**Mean nearest-neighbour distance and surface energy for films with (010) faces that contain gallium**

For 7 films with (010) faces that contain gallium, the mean nearest-neighbour distance and surface energy below were calculated with PET-OMat-S using UPET.

```
crystal          crystal structure    film  mean nearest-neighbour distance (Å)  surface energy (J/m²)
AlGaIn2Sb4(010)                 Cm   6.8 Å                                2.738                    0.4
Ga(010)                       Cmce   7.6 Å                                2.658                    0.7
Ga3Sb2P(010)                  Imm2  19.0 Å                                2.491                    0.4
Al2GaAsP2(010)                Imm2  17.6 Å                                2.386                    0.9
Ga3AsN2(010)                Cmc2_1   8.9 Å                                2.008                    0.8
AlGaInN3(010)                   Cm   6.5 Å                                1.905                    1.6
Al3Ga2InN6(010)                 Cm   4.8 Å                                1.863                    1.9
```

Averaged over the 3 crystals that contain nitrogen, the surface energy is 1.4 J/m². Over the others it is 0.6 J/m². As a rule, the mean nearest-neighbour distance is smaller where the surface energy is higher. Ga(010) is an exception: its surface energy is higher than that of Ga3Sb2P(010) (0.7 J/m² against 0.4 J/m²), yet its mean nearest-neighbour distance is larger (2.658 Å against 2.491 Å).